For 9 crystals that contain oxygen, volume per atom and band gap were calculated with PBE using GPAW 26.7.0. The results are tabulated below.

| crystal | structure | volume per atom (Å³) | band gap (eV) |
|---|---|---|---|
| Si2GeSnO8 | Cmm2 | 9.6 | 2.11 |
| B3BiO6 | C2 | 12.3 | 3.96 |
| SrNbCrPbO6 | F-43m | 12.6 | 0.76 |
| CaNbAsO6 | P312 | 12.9 | 2.30 |
| LaInPdO4 | I4mm | 13.9 | 0.00 |
| Hf3O8 | Cmmm | 14.1 | 0.00 |
| BaSb2O6 | P-31m | 16.3 | 2.97 |
| Ba2LaTaO6 | R-3 | 16.6 | 3.66 |
| CdO | zinc blende | 16.8 | 0.00 |

The band gap varies without clear regard to the volume per atom. The largest volume per atom is found for CdO and the smallest volume per atom for Si2GeSnO8, at 16.8 Å³ and 9.6 Å³. For Ba2LaTaO6 and CdO, the volume per atom is nearly equal (16.6 Å³, 16.8 Å³), whereas the band gap is clearly not (3.66 eV, 0.00 eV).

With PBE, calculated band gaps usually come out smaller than measured ones.